# Change in volume per atom, maximum atomic spin moment and distance to the site's neighbours across a set of iridium-doped crystals

Here we look at 10 iridium-doped crystals. For each one, the change in volume per atom, maximum atomic spin moment and distance to the site's neighbours were computed with PBEsol, using the unnamed code, and the results are collected in the table.

| crystal | crystal structure | defect | change in volume (%) | max. spin moment of an atom (μB) | mean distance to neighbours (Å) |
|---|---|---|---|---|---|
| SrTiO3 | cubic perovskite | Ir-doped, cell of 40 atoms | 0.2 | 0.48 | 1.97 |
| SnO2 | P4_2/mnm | Ir-doped, cell of 24 atoms | -1.4 | 0.52 | 2.00 |
| ZrO2 | P4_2/nmc | Ir-doped, cell of 48 atoms | 0.4 | 0.53 | 1.99 |
| HfO2 | P4_2/nmc | Ir-doped, cell of 24 atoms | 0.8 | 0.53 | 1.99 |
| TiAlCo2 | Heusler | Ir-doped, cell of 32 atoms | 1.4 | 0.65 | 2.56 |
| Ni3Pt | Cu3Au type | Ir-doped, cell of 32 atoms | -0.3 | 0.67 | 2.53 |
| LiNbO3 | R3c | Ir-doped, cell of 40 atoms | -1.0 | 0.87 | 1.96 |
| SrRu2O6 | P-31m | Ir-doped, cell of 27 atoms | 0.7 | 0.96 | 1.95 |
| ZnS | wurtzite | Ir-doped, cell of 36 atoms | 0.1 | 1.32 | 2.32 |
| FeCo2Si | Heusler | Ir-doped, cell of 32 atoms | 1.5 | 2.73 | 2.49 |

Plotting distance to the site's neighbours against change in volume per atom for these crystals would give no clear trend. Of all the crystals listed, Ir-doped TiAlCo2 has the largest distance to the site's neighbours and Ir-doped SrRu2O6 the smallest distance to the site's neighbours, with 2.56 Å and 1.95 Å. A mean distance to the site's neighbours of 1.98 Å for the 6 crystals that contain oxygen stands against 2.48 Å for all the others.